For 7 point defects in crystals that contain zirconium, the change in volume per atom, distance to the site's neighbours and density of states near the Fermi level were calculated with PBE using Quantum ESPRESSO, and the results are given below.

| crystal | crystal structure | defect | change in volume (%) | mean distance to neighbours (Å) | DOS within 0.4 eV of the Fermi level (states/eV per atom) |
|---|---|---|---|---|---|
| Zr2Ni | I4/mcm | 12.5% Pt | 1.45 | 2.7966 | 1.19 |
| Zr3CN | R3c | 25% S | 3.40 | 2.4832 | 0.55 |
| ZrNb2C3 | P-3m1 | 8.33% O | 0.04 | 2.3767 | 0.29 |
| Zr2HfCN2 | Imm2 | 25% Cl | 9.04 | 2.6186 | 0.29 |
| ZrTaC2 | R-3m | Y-doped, cell of 28 atoms | 1.26 | 2.3986 | 0.28 |
| ZrHfC2 | P4/mmm | B-doped, cell of 32 atoms | 0.63 | 2.3809 | 0.17 |
| ZrWN2 | P-6 | 16.7% Ti | -1.80 | 2.1761 | 0.16 |

The density of states near the Fermi level generally follows the distance to the site's neighbours: a larger distance to the site's neighbours mostly comes with a higher density of states near the Fermi level. Against this tendency, Y-doped ZrTaC2 combines a larger distance to the site's neighbours than ZrNb2C3 with 8.33% O (2.3986 Å against 2.3767 Å) with a density of states near the Fermi level that is lower (0.28 states/eV per atom against 0.29 states/eV per atom). The density of states near the Fermi level ranges from 0.16 states/eV per atom for ZrWN2 with 16.7% Ti to 1.19 states/eV per atom for Zr2Ni with 12.5% Pt.